Let us work through a set of 18 crystals that contain tantalum. Their density and volume per atom were calculated with SIESTA 5.4.2 at the PW91 level and are listed below. The mean atomic mass is not a result of the calculations. It follows directly from the chemical formula.

\begin{tabular}{lrrr}
\hline
crystal & density (g/cm³) & volume per atom (Å³) & mean atomic mass (u) \\
\hline
TaAu (CsCl type) & 17.473 & 17.96 & 188.96 \\
Ta3Au (Fm-3m) & 17.095 & 17.97 & 184.95 \\
Ta2F (Fmmm) & 12.973 & 16.25 & 126.97 \\
TaAg3 (Cu3Au type) & 11.664 & 17.96 & 126.14 \\
Ta2SiGe (Pmmm) & 11.591 & 16.57 & 115.65 \\
HfTa2Nb2C5 (Imm2) & 11.324 & 11.53 & 78.63 \\
TaMo5 (P4/mmm) & 11.264 & 16.23 & 110.12 \\
TaV2 (cubic Laves) & 10.314 & 15.18 & 94.28 \\
TiTaN2 (Imm2) & 10.217 & 10.44 & 64.21 \\
Hf2TaNbV8 (R3m) & 9.097 & 15.80 & 86.53 \\
Ta2NbWO8 (P2/m) & 8.982 & 11.81 & 63.89 \\
TaCuO3 (R-3c) & 8.612 & 11.28 & 58.50 \\
TaBiO4 (Cmmm) & 8.591 & 14.62 & 75.65 \\
LiTaO3 (R-3c) & 7.186 & 10.90 & 47.18 \\
Sr2TaBiO6 (P4/mmm) & 6.934 & 15.83 & 66.12 \\
Ba2ScTaO6 (Pmm2) & 6.919 & 14.32 & 59.66 \\
TiTaSi4 (F222) & 6.497 & 14.53 & 56.86 \\
TaNbV2O10 (Amm2) & 4.010 & 15.85 & 38.27 \\
\hline
\end{tabular}

If we sort by volume per atom, Ta3Au comes out on top with 17.97 Å³ and TiTaN2 ends up last with 10.44 Å³. There is a clear tendency here: where the volume per atom is larger, the mean atomic mass is usually higher too. An exception appears with TaNbV2O10 and HfTa2Nb2C5. Although TaNbV2O10 has the larger volume per atom (15.85 Å³ against 11.53 Å³), its mean atomic mass of 38.27 u is lower than the 78.63 u of HfTa2Nb2C5.